## Calculated Poisson's ratio and volume per atom of crystals that contain cadmium

Calculations with PBE, run in Quantum ESPRESSO 7.5, supply the Poisson's ratio and volume per atom of the 19 crystals that contain cadmium in the table. Unlike the other columns, the mean atomic mass needs no calculation, since the formula fixes it.

| crystal | mean atomic mass (u) | Poisson's ratio | volume per atom (Å³) |
|---|---|---|---|
| Ti3CdC (Pm-3m) | 54 | 0.222 | 15.235 |
| Mg3CdO4 (Pm-3m) | 31 | 0.256 | 10.979 |
| CdS (rock salt) | 72 | 0.296 | 20.828 |
| Li3Cd (Cu3Au type) | 33 | 0.296 | 18.604 |
| CdAs2O6 (P-31m) | 40 | 0.307 | 11.751 |
| CsCdF3 (cubic perovskite) | 60 | 0.307 | 18.830 |
| Zn3CdSe4 (P-43m) | 78 | 0.318 | 24.999 |
| Sc2CdO4 (spinel) | 38 | 0.324 | 13.318 |
| CdTe (rock salt) | 120 | 0.325 | 28.659 |
| CaCdH2Cl2O2 (P3m1) | 32 | 0.327 | 16.267 |
| ZnCdSeS (P3m1) | 72 | 0.330 | 24.799 |
| Zn2CdHgSe4 (P-42m) | 95 | 0.332 | 26.701 |
| KCdF3 (cubic perovskite) | 42 | 0.333 | 17.822 |
| Sr3CdF8 (Pm-3m) | 44 | 0.334 | 15.976 |
| Zn3CdO4 (Pm-3m) | 47 | 0.343 | 11.181 |
| ZnCdO2 (P4/mmm) | 52 | 0.345 | 12.040 |
| CdF2 (fluorite) | 50 | 0.368 | 13.780 |
| Zn3CdO4 (P-43m) | 47 | 0.377 | 13.370 |
| In2Cd (antifluorite) | 114 | 0.427 | 28.681 |

The Poisson's ratio ranges from 0.222 for Ti3CdC to 0.427 for In2Cd. The mean atomic mass varies from crystal to crystal without any evident link to the Poisson's ratio.